### Results for sheets that contain gallium: mean nearest-neighbour distance, electron affinity and energy above the bulk

Below are 6 sheets that contain gallium with their mean nearest-neighbour distance, electron affinity and energy above the bulk, as calculated in VASP with r2SCAN+D3(BJ).

```
crystal              form  mean nearest-neighbour distance (Å)  electron affinity (eV)  energy above the bulk (J/m²)
Ga2GePbTe2       2 layers                                2.594                    4.45                          0.25
Ga3In3Se4S2  single layer                                2.472                    4.11                          0.25
GaSe             2 layers                                2.446                    3.66                          0.27
Ga2SeS       single layer                                2.393                    3.51                          0.26
GaInS3           2 layers                                2.328                    4.54                          0.29
GaS              4 layers                                2.326                    3.83                          0.28
```

On the whole, the energy above the bulk and the mean nearest-neighbour distance move in opposite directions: a higher energy above the bulk tends to come with a smaller mean nearest-neighbour distance. The trend breaks for GaSe and Ga2SeS. GaSe has an energy above the bulk of 0.27 J/m² and Ga2SeS one of 0.26 J/m², yet the mean nearest-neighbour distance is 2.446 Å for GaSe and 2.393 Å for Ga2SeS, so larger for GaSe.